**Calculated surface energy and mean nearest-neighbour distance of films with (100) faces**

The table lists the surface energy and mean nearest-neighbour distance of 8 films with (100) faces, calculated with SevenNet-l3i5 in SevenNet.

```
crystal        crystal structure    film  surface energy (J/m²)  mean nearest-neighbour distance (Å)
TiO2(100)                   C2/m  11.7 Å                  0.690                               1.8533
ZrTiO4(100)                 C2/m   5.2 Å                  0.732                               1.9621
NiPtSiGe(100)             Pmn2_1   3.6 Å                  0.950                               2.3491
YFe2Si2(100)              I4/mmm   7.8 Å                  1.883                               2.3535
NiCu2(100)                  C2/m   3.8 Å                  1.713                               2.4026
PdPtSiGe(100)             Pmn2_1   5.4 Å                  1.081                               2.4520
Pd2SiGe(100)              Pmn2_1   5.2 Å                  0.980                               2.4671
Pd2TeSe3(100)               P2_1  12.1 Å                  0.230                               2.4688
```

The highest surface energy in the table belongs to YFe2Si2(100) (1.883 J/m²), the lowest to Pd2TeSe3(100) (0.230 J/m²). The data give no clear trend of surface energy with mean nearest-neighbour distance. With almost equal mean nearest-neighbour distances, 2.3491 Å for NiPtSiGe(100) and 2.3535 Å for YFe2Si2(100), the two crystals still differ markedly in surface energy: 0.950 J/m² against 1.883 J/m².